The table lists effective electron mass and minimum direct gap for 11 crystals that contain tin. We compute every value with LAK, running VASP 6.6.1. We take the crystal structures as relaxed beforehand with PBEsol, and compute everything here on top of them.

```
crystal            structure  electron mass (mₑ)  minimum direct gap (eV)
Sr2ZrSnO6               I4/m                0.55                     5.07
Hf2SiSnO8              I-4m2                0.58                     4.37
Ti4GeSnO12                C2                1.39                     4.30
ZrHfSn2O8              P-4m2                0.45                     4.18
SnPbO3      cubic perovskite                0.28                     3.73
Hf3SnO8                 Immm                0.55                     3.63
ZrSnPb2O6               Amm2                0.34                     2.96
BaSnO3      cubic perovskite                0.22                     2.51
ZnSn2O5                 Cmcm                0.25                     1.90
ZnSnO3                  C2/m                0.23                     1.67
SrSnS2                  Pmm2                0.19                     0.58
```

The minimum direct gap runs from 0.58 eV for SrSnS2 up to 5.07 eV for Sr2ZrSnO6. If we compare any two crystals, the one with the larger effective electron mass most often has the larger minimum direct gap as well.

Not every pair follows it. Ti4GeSnO12 has an effective electron mass of 1.39 mₑ and Sr2ZrSnO6 one of 0.55 mₑ, but the minimum direct gap of Ti4GeSnO12 is 4.30 eV, which is smaller than the 5.07 eV of Sr2ZrSnO6. Among these crystals, 3 contain zirconium. Their minimum direct gap averages 4.07 eV, compared with 2.84 eV for the others.